## Computed formation energy, volume per atom and density of crystals that contain strontium

We calculated formation energy, volume per atom and density for 14 crystals that contain strontium with PBE in Quantum ESPRESSO 7.5, and the results are collected in the table below. Unlike the other columns, mean atomic mass follows from the chemical formula alone.

```
crystal                formation energy (eV/atom)  mean atomic mass (u)  volume per atom (Å³)  density (g/cm³)
SrCaAl7Ge (P4mm)                          -0.2324                    39                21.648              3.0
CsSrAl7Ge (P4mm)                          -0.0722                    48                23.575              3.4
BaSrTi2S6 (P-6m2)                         -1.6234                    51                22.667              3.8
BaSrO4 (I422)                             -1.6551                    48                15.497              5.2
SrCdGeTe4 (P-42m)                         -0.6143                   112                35.179              5.3
Sr2Fe2O5 (P4/mmm)                         -2.0288                    41                12.780              5.3
Ba3SrNb2O9 (P6_3/mmc)                     -2.9100                    55                17.017              5.4
Sr4HfO6 (R-3c)                            -2.9634                    57                16.057              5.9
SrPbF4 (R-3m)                             -3.1631                    62                17.342              5.9
SrWO4 (I4_1/a)                            -2.6655                    56                15.253              6.1
Sr2ZrHfO6 (Fm-3m)                         -3.2992                    54                14.412              6.2
BaSrLiReO6 (F-43m)                        -2.3412                    51                13.106              6.5
Sr2RuPbO6 (C2/m)                          -1.7072                    58                13.726              7.0
SrAu2As2 (P4/nmm)                         -0.5067                   126                22.817              9.2
```

- In most cases a higher density goes along with a higher mean atomic mass.
- The trend breaks for BaSrLiReO6 and SrCdGeTe4. With 6.5 g/cm³ against 5.3 g/cm³, the density of BaSrLiReO6 is higher, while its mean atomic mass of 51 u is lower than the 112 u of SrCdGeTe4.
- SrCdGeTe4 has the heavier atoms, yet it is the less dense of the two. The reason is that its atoms take up more room, 35.179 Å³ per atom against 13.106 Å³ for BaSrLiReO6.
- Crystals that contain germanium (3 of them) average 3.9 g/cm³ in density, compared with 6.0 g/cm³ for the remainder.
- SrAu2As2 comes out on top for density with 9.2 g/cm³, while SrCaAl7Ge sits at the bottom with 3.0 g/cm³.